A table of point defects in crystals that contain cadmium with their defect formation energy, gap between filled and empty levels and maximum shift of a host atom

The table below listed the defect formation energy, gap between filled and empty levels and maximum shift of a host atom of 7 point defects in crystals that contain cadmium, all calculated with PBEsol in VASP.

```
crystal,crystal structure,defect,defect formation energy (eV),gap between filled and empty levels (eV),max. shift of a host atom (Å)
Zn2CdHg3Te6,Cm,"Hg interstitial, cell of 25 atoms",0.9,0.000,0.301
HgCdTe2,R3m,"Hg vacancy (site 2 of 2), cell of 31 atoms",1.6,0.000,0.338
MgZnCdO3,P3m1,"Li interstitial, cell of 37 atoms",-1.2,0.000,0.174
Mg4ZnCdAs4,P1,"Zn-on-As antisite (next to 1 Cd and 6 Mg), cell of 30 atoms",2.6,0.000,0.533
ZnCd2HgS4,P3m1,"Cd-on-Zn antisite, cell of 32 atoms",0.2,0.525,0.153
Zn5CdSe3S3,P3m1,"S-on-Se antisite (next to 3 Cd and 1 Zn), cell of 36 atoms",-0.4,0.994,0.096
Na2CdSiO4,C222_1,"O vacancy (site 2 of 2), cell of 31 atoms",4.4,2.292,0.478
```

At one end of the range stood the Zn-on-As antisite in Mg4ZnCdAs4, with a maximum shift of a host atom of 0.533 Å, the largest maximum shift of a host atom in the table. At the other end stood the S-on-Se antisite in Zn5CdSe3S3, with 0.096 Å. On the whole, the defect formation energy was higher where the maximum shift of a host atom was larger. One exception was the Li interstitial in MgZnCdO3. Its maximum shift of a host atom of 0.174 Å was larger than the 0.153 Å of the Cd-on-Zn antisite in ZnCd2HgS4, but its defect formation energy of -1.2 eV was lower than the 0.2 eV of the Cd-on-Zn antisite in ZnCd2HgS4.

All defects were taken as neutral. Their energies referred to atoms exchanged with the pure elements.